The table below lists the band gap, electron affinity and ionisation energy of 13 films that contain sulfur, which I calculated with PBE in GPAW. All calculations used structures that had previously been relaxed with r2SCAN.

| crystal | crystal structure | film | band gap (eV) | electron affinity (eV) | ionisation energy (eV) |
|---|---|---|---|---|---|
| CsCrS2(11-20) | R-3m | 7.3 Å | 0.2 | 2.524 | 2.7 |
| K2S(111) | antifluorite | 4.2 Å | 1.7 | 1.303 | 3.0 |
| BaS(11-20) | NiAs type | 6.6 Å | 1.5 | 2.328 | 3.8 |
| NaYS2(11-20) | R-3m | 5.9 Å | 1.7 | 2.857 | 4.5 |
| Pb2SeS(11-20) | R-3m | 4.3 Å | 1.6 | 2.953 | 4.6 |
| MgPbS2(010) | Pmmn | 11.4 Å | 1.6 | 3.067 | 4.7 |
| PbS(11-20) | P6_3mc | 4.1 Å | 1.8 | 3.071 | 4.8 |
| MgS(001) | rock salt | 12.9 Å | 2.8 | 2.724 | 5.5 |
| SnSeS(110) | Imma | 10.6 Å | 0.6 | 5.178 | 5.8 |
| Zn2BeSeS2(010) | Imm2 | 11.1 Å | 2.7 | 3.160 | 5.8 |
| CdS(110) | zinc blende | 12.4 Å | 1.5 | 4.483 | 6.0 |
| ZnS(001) | P4_2/mnm | 7.6 Å | 2.7 | 3.531 | 6.2 |
| MgCdSeS(11-20) | P3m1 | 8.3 Å | 2.3 | 3.966 | 6.3 |

Of the crystals in the table, SnSeS(110) has the largest electron affinity (5.178 eV) and K2S(111) the smallest (1.303 eV). The ionisation energy and the electron affinity mostly rise together in this table: a higher ionisation energy usually goes with a larger electron affinity.

The tendency does not hold for ZnS(001) and SnSeS(110). The ionisation energy of ZnS(001) is higher (6.2 eV, against 5.8 eV for SnSeS(110)). Its electron affinity is smaller (3.531 eV, against 5.178 eV). Of the crystals in the table, 4 contain selenium. Their mean electron affinity is 3.814 eV, while that of the others is 2.876 eV.